## Computed formation energy and density of states near the Fermi level of crystals that contain silicon

Using PBE in VASP 6.6.1, we calculated the formation energy and density of states near the Fermi level of 8 crystals that contain silicon, which the table below summarizes.

```
crystal     structure  formation energy (eV/atom)  DOS within 0.2 eV of the Fermi level (states/eV per atom)
ZrHfSi2        Pmc2_1                      −0.880                                                      0.242
Ta2Si3C5          R3m                      −0.054                                                      0.280
HfSi2C3          Imm2                       0.278                                                      0.347
HfNbSi4          Amm2                      −0.471                                                      0.466
Zr2TiNiSi4         Pm                      −0.622                                                      0.507
LaFe2Si2       I4/mmm                      −0.616                                                      0.687
NbNiSi4          F222                      −0.122                                                      0.704
LaZrFe4Si4       C2/m                      −0.603                                                      0.786
```

Ordering the crystals by density of states near the Fermi level does not produce a recognizable trend in the formation energy. The 3 crystals that contain zirconium have a mean formation energy of −0.702 eV/atom, compared with −0.197 eV/atom for the others. The highest formation energy in the set belongs to HfSi2C3, at 0.278 eV/atom, while ZrHfSi2 has the lowest formation energy, at −0.880 eV/atom.